We report the Young's modulus and bulk modulus of 13 crystals that contain titanium, calculated at the SevenNet-l3i5 level with SevenNet. The mean atomic mass is set by the formula, not by the calculations.

| crystal | mean atomic mass (u) | Young's modulus (GPa) | bulk modulus (GPa) |
|---|---|---|---|
| TiO2 (Fd-3m) | 26.62 | 49.4 | 88.3 |
| HfTiV2O8 (Immm) | 38.02 | 237.5 | 221.7 |
| TiRu3O8 (P2/m) | 39.92 | 199.7 | 234.1 |
| Sr2TiNbO6 (P4/mmm) | 41.20 | 208.6 | 163.1 |
| Ti2TaNbO8 (Pm) | 41.47 | 205.0 | 179.0 |
| Ti3Co2Si3 (Cmcm) | 43.22 | 181.2 | 168.9 |
| Ti2TaVSi8 (C222) | 46.03 | 178.8 | 157.5 |
| HfTiSi4 (F222) | 56.45 | 166.4 | 149.3 |
| TiAlCo8Mo2 (P3m1) | 61.52 | 178.4 | 218.2 |
| HfTiCO (R3m) | 63.59 | 209.3 | 181.1 |
| ZrHfTi2Pb4O12 (I4mm) | 69.31 | 95.3 | 89.7 |
| HfTiBr6 (Fm-3m) | 88.22 | 44.7 | 35.6 |
| TiPd3 (Cu3Au type) | 91.78 | 158.0 | 170.6 |

In this set, the bulk modulus spans 35.6 GPa (HfTiBr6) to 234.1 GPa (TiRu3O8). Crystals with a higher Young's modulus tend to have a higher bulk modulus as well. An exception appears for Sr2TiNbO6 and TiAlCo8Mo2, where Sr2TiNbO6 has the higher Young's modulus (208.6 GPa against 178.4 GPa) but a lower bulk modulus (163.1 GPa against 218.2 GPa).